Computed values of densities of states near the Fermi level for crystals that contain lead

Calculations with PBE in VASP were carried out for 11 crystals that contain lead, and the resulting densities of states near the Fermi level are tabulated below. The geometries were taken from an earlier relaxation carried out with PBEsol. The mean atomic mass is not a result of the calculations but follows directly from the chemical formula.

| crystal | mean atomic mass (u) | DOS within 0.2 eV of the Fermi level (states/eV per atom) |
|---|---|---|
| SrRu2PbO6 (I-42m) | 59.3 | 0.5 |
| ZrNbPb2O6 (P4/mmm) | 69.5 | 0.4 |
| NbSnPb2O6 (P4/mmm) | 72.2 | 0.4 |
| RuPbS4 (Cmmm) | 72.8 | 0.9 |
| RuSnPb2O6 (P4/mmm) | 73.0 | 0.3 |
| Fe2Co4GePb (P4/mmm) | 78.4 | 0.7 |
| SiGe2Pb (P-4m2) | 95.1 | 0.1 |
| SiGe2Pb (P3m1) | 95.1 | 0.2 |
| RuPbAs2 (R3m) | 114.5 | 0.8 |
| ZrCuPb2 (P4/nmm) | 142.3 | 0.5 |
| InPbTe2 (P4/mmm) | 144.3 | 0.4 |

For the crystals listed here, the mean atomic mass cannot be predicted from the density of states near the Fermi level in any clear way. The calculations do not decide whether all the crystals can be made, and some of them have not been made at all.